For 9 elemental crystals, the volume per atom, shear modulus and transverse speed of sound were calculated with GFN1-xTB using tblite 0.8.0. The results are given in the table below.

| crystal | structure | volume per atom (Å³) | shear modulus (GPa) | transverse speed of sound (km/s) |
|---|---|---|---|---|
| Rh | hcp | 14.4 | 39 | 1.815 |
| Ir | hcp | 15.4 | 69 | 1.832 |
| C | I4/mmm | 5.9 | 430 | 11.235 |
| Ge | P4_32_12 | 22.4 | 38 | 2.667 |
| Ti | hcp | 18.3 | 56 | 3.585 |
| Ge | Ia-3 | 22.6 | 33 | 2.511 |
| Ru | fcc | 14.1 | 151 | 3.555 |
| Ge | R-3 | 22.4 | 34 | 2.513 |
| C | diamond | 5.6 | 508 | 11.910 |

A tendency was seen for the volume per atom to be smaller in crystals with a higher shear modulus. For Ir and Rh, the relation was reversed: Ir had the higher shear modulus (69 GPa, compared with 39 GPa), yet its volume per atom (15.4 Å³) was larger than that of Rh (14.4 Å³).

With 508 GPa, C (diamond) showed the highest shear modulus of all entries. At the other end, the shear modulus of Ge (Ia-3) was 33 GPa. For the 3 crystals that contain germanium, the shear modulus averaged 35 GPa. The other crystals averaged 209 GPa.